Crystals of space group I-4m2 that contain hydrogen and their lattice parameter a, formation energy and band gap

I ran 9 crystals of space group I-4m2 that contain hydrogen through VASP at the PBE level. The table gives their lattice parameter a, formation energy and band gap. The mean atomic mass is not a result of the runs. It comes from the formula.

| crystal | a (Å) | formation energy (eV/atom) | band gap (eV) | mean atomic mass (u) |
|---|---|---|---|---|
| AlTlH4 | 6.809 | 0.140 | 2.37 | 39.2 |
| NaAgPdH4 | 5.156 | -0.022 | 0.17 | 34.5 |
| NaLiPtH4 | 5.064 | -0.371 | 2.18 | 32.7 |
| NaCuPdH4 | 4.951 | 0.055 | 0.00 | 28.1 |
| CsAlH4 | 7.282 | -0.188 | 4.52 | 27.3 |
| KNaPdH4 | 5.653 | -0.249 | 2.32 | 24.6 |
| RbAlH4 | 7.069 | -0.161 | 4.15 | 19.4 |
| KAlH4 | 6.907 | -0.146 | 3.77 | 11.7 |
| NaAlH4 | 6.649 | -0.054 | 2.23 | 9.0 |

- Lattice parameter a and band gap tend to go together. Where the lattice parameter a is larger, the band gap is usually larger too.
- Compare NaAgPdH4 with NaLiPtH4. NaAgPdH4 has a larger lattice parameter a (5.156 Å against 5.064 Å). Its band gap, though, is smaller: 0.17 eV against 2.18 eV.
- In NaAlH4 6.649 Å, KAlH4 6.907 Å, RbAlH4 7.069 Å, CsAlH4 7.282 Å, one element is replaced by the next one down its group. Each step raises the lattice parameter a.
- The 5 crystals that contain aluminium have a mean lattice parameter a of 6.943 Å. The others average 5.206 Å.
- Compare NaAgPdH4 and NaLiPtH4. Their lattice parameters a are close, 5.156 Å and 5.064 Å. Their band gaps, 0.17 eV and 2.18 eV, are clearly apart.